Crystals with the cubic perovskite structure: density and lattice parameter a

For 8 crystals with the cubic perovskite structure we now have density and lattice parameter a, calculated at the TPSS level in VASP 6.6.1. They are all in the table.

| crystal | density (g/cm³) | a (Å) |
|---|---|---|
| RbPbBr3 | 4.157 | 5.97 |
| RbGeI3 | 4.326 | 5.91 |
| RbSnBr3 | 3.654 | 5.86 |
| KHgF3 | 5.117 | 4.58 |
| LuYO3 | 7.317 | 4.14 |
| HfSnO3 | 8.210 | 4.12 |
| TiSnO3 | 5.889 | 3.93 |
| YBO3 | 5.883 | 3.47 |

The density of HfSnO3 is highest in the table at 8.210 g/cm³, while that of RbSnBr3 is lowest at 3.654 g/cm³. Roughly speaking, lattice parameter a runs against density: a higher density mostly goes with a smaller lattice parameter a. Not every pair follows it. For LuYO3 the density is 7.317 g/cm³ and for YBO3 it is 5.883 g/cm³, but the lattice parameter a of LuYO3 (4.14 Å) is larger than that of YBO3 (3.47 Å). Splitting the table: the 4 crystals that contain oxygen average 6.825 g/cm³ in density, the rest 4.313 g/cm³.